Minimum direct gap and effective hole mass for a set of crystals of space group P3m1

The entries in the table are the minimum direct gap and effective hole mass of 15 crystals of space group P3m1, computed with r2SCAN in the unnamed code. No calculation enters the mean atomic mass. It follows from the formula of each crystal.

```json
[
  {"crystal": "AlGa2Sb2As", "minimum direct gap (eV)": 0.62, "mean atomic mass (u)": 80.8, "hole mass (mₑ)": 0.12},
  {"crystal": "ZnCd3Hg2Te6", "minimum direct gap (eV)": 0.50, "mean atomic mass (u)": 130.8, "hole mass (mₑ)": 0.13},
  {"crystal": "AlIn5AsP5", "minimum direct gap (eV)": 0.94, "mean atomic mass (u)": 69.2, "hole mass (mₑ)": 0.21},
  {"crystal": "ZnHg2Pb3Te6", "minimum direct gap (eV)": 0.47, "mean atomic mass (u)": 154.5, "hole mass (mₑ)": 0.23},
  {"crystal": "SnC", "minimum direct gap (eV)": 1.05, "mean atomic mass (u)": 65.4, "hole mass (mₑ)": 0.23},
  {"crystal": "Al2SbP", "minimum direct gap (eV)": 0.75, "mean atomic mass (u)": 51.7, "hole mass (mₑ)": 0.28},
  {"crystal": "ZnHgS2", "minimum direct gap (eV)": 0.65, "mean atomic mass (u)": 82.5, "hole mass (mₑ)": 0.30},
  {"crystal": "Ga5InP6", "minimum direct gap (eV)": 1.27, "mean atomic mass (u)": 54.1, "hole mass (mₑ)": 0.34},
  {"crystal": "Zn5PbTe5S", "minimum direct gap (eV)": 0.89, "mean atomic mass (u)": 100.3, "hole mass (mₑ)": 0.35},
  {"crystal": "Al2GaB3P6", "minimum direct gap (eV)": 1.06, "mean atomic mass (u)": 28.5, "hole mass (mₑ)": 0.37},
  {"crystal": "GeC", "minimum direct gap (eV)": 3.54, "mean atomic mass (u)": 42.3, "hole mass (mₑ)": 0.44},
  {"crystal": "Pb4TeSe2S", "minimum direct gap (eV)": 1.36, "mean atomic mass (u)": 143.3, "hole mass (mₑ)": 0.50},
  {"crystal": "ScGa5N6", "minimum direct gap (eV)": 2.47, "mean atomic mass (u)": 39.8, "hole mass (mₑ)": 0.59},
  {"crystal": "ScBN2", "minimum direct gap (eV)": 2.33, "mean atomic mass (u)": 20.9, "hole mass (mₑ)": 0.69},
  {"crystal": "ScAlInN3", "minimum direct gap (eV)": 2.19, "mean atomic mass (u)": 38.1, "hole mass (mₑ)": 0.86}
]
```

There is a general tendency in the table for the minimum direct gap to be larger when the effective hole mass is larger. ZnHgS2 and AlIn5AsP5 show that the rule can fail. The effective hole mass is larger for ZnHgS2 (0.30 mₑ) than for AlIn5AsP5 (0.21 mₑ), whereas the minimum direct gap is smaller for ZnHgS2 (0.65 eV) than for AlIn5AsP5 (0.94 eV).